# Volume per atom and density in a set of crystals that contain tungsten

Listed below are 8 crystals that contain tungsten together with their volume per atom and density, each obtained from a PBEsol calculation in Quantum ESPRESSO.

| crystal | structure | volume per atom (Å³) | density (g/cm³) |
|---|---|---|---|
| W6C5 | C2/m | 10.79 | 16.28 |
| TiTaW2 | Cmm2 | 16.19 | 15.29 |
| W3Mo5 | C2/m | 15.44 | 13.86 |
| TiTaWN3 | P-6 | 10.56 | 11.91 |
| W5Te8 | C2/m | 23.25 | 10.66 |
| WSi2 | P6/mmm | 13.72 | 9.68 |
| HfNb2WO8 | Pmmm | 11.71 | 7.99 |
| TiWO4 | Pmmm | 10.79 | 7.58 |

The density and the volume per atom do not appear to be related in any consistent way here. Density is the mean atomic mass divided by the volume per atom. With mass in u and volume in Å³, multiplying by 1.6605 gives g/cm³. Of the crystals listed, W5Te8 has the largest volume per atom, at 23.25 Å³, and TiTaWN3 the smallest volume per atom, at 10.56 Å³.